Calculations with PBEsol in Quantum ESPRESSO gave the band gap, density and lattice parameter a of 6 crystals of space group I4_1/amd that contain phosphorus, which are collected in this table.

```
crystal  band gap (eV)  density (g/cm³)   a (Å)
BaLi4P2          1.152             2.20  4.6108
Fe2PO5           0.000             4.16  5.3406
ScPO4            4.703             3.71  6.5874
Fe2PSe5          0.000             5.07  6.6649
YPO4             5.968             4.28  6.8931
LaPO4            4.982             4.77  7.1989
```

The density ranged from 2.20 g/cm³ for BaLi4P2 to 5.07 g/cm³ for Fe2PSe5. In most cases, a larger lattice parameter a went with a higher density. One counterexample was ScPO4, whose lattice parameter a of 6.5874 Å was larger than that of Fe2PO5, at 5.3406 Å. Its density, 3.71 g/cm³, was nevertheless lower than the 4.16 g/cm³ found for Fe2PO5. The series ScPO4 3.71 g/cm³, YPO4 4.28 g/cm³, LaPO4 4.77 g/cm³ differed in one element only, taken from successive rows of one group. Each step down gave a higher density. As is usual for PBEsol, the calculated band gaps tend to fall below measured values.